### Table of maximum atomic spin moment and gap between filled and empty levels for point defects in crystals that contain oxygen

The table lists the maximum atomic spin moment and gap between filled and empty levels of 11 point defects in crystals that contain oxygen, calculated with WC in Quantum ESPRESSO. All structures used here had first been relaxed with PBE.

\begin{tabular}{lrrrr}
\hline
crystal & crystal structure & defect & max. spin moment of an atom (μB) & gap between filled and empty levels (eV) \\
\hline
Ta3SbO10 & Pm & 10\% N & 0.7 & 0.74 \\
BiFeO3 & R3c & Pb-doped, cell of 30 atoms & 3.5 & 0.00 \\
HfSiO4 & Cmmm & Si vacancy, cell of 23 atoms & 0.5 & 0.00 \\
SrCaW2O8 & I-4 & V-doped, cell of 24 atoms & 0.2 & 0.00 \\
MgO & rock salt & H interstitial, cell of 33 atoms & 0.4 & 0.94 \\
ZrO2 & P4\_2/nmc & Y-doped, cell of 24 atoms & 0.1 & 0.00 \\
LaCr2BO6 & R32 & Cr-on-La antisite, cell of 40 atoms & 2.1 & 0.68 \\
CoCO3 & R-3c & 25\% Cu & 2.6 & 0.00 \\
MgHfAl2O6 & Imm2 & Bi-doped, cell of 40 atoms & 0.1 & 0.25 \\
LuTaSi2O8 & I-4 & Si vacancy (site 1 of 2), cell of 23 atoms & 0.6 & 0.64 \\
LiScBi2O7 & C2 & 14.3\% N & 0.9 & 0.44 \\
\hline
\end{tabular}

The table shows no clear relation between maximum atomic spin moment and gap between filled and empty levels.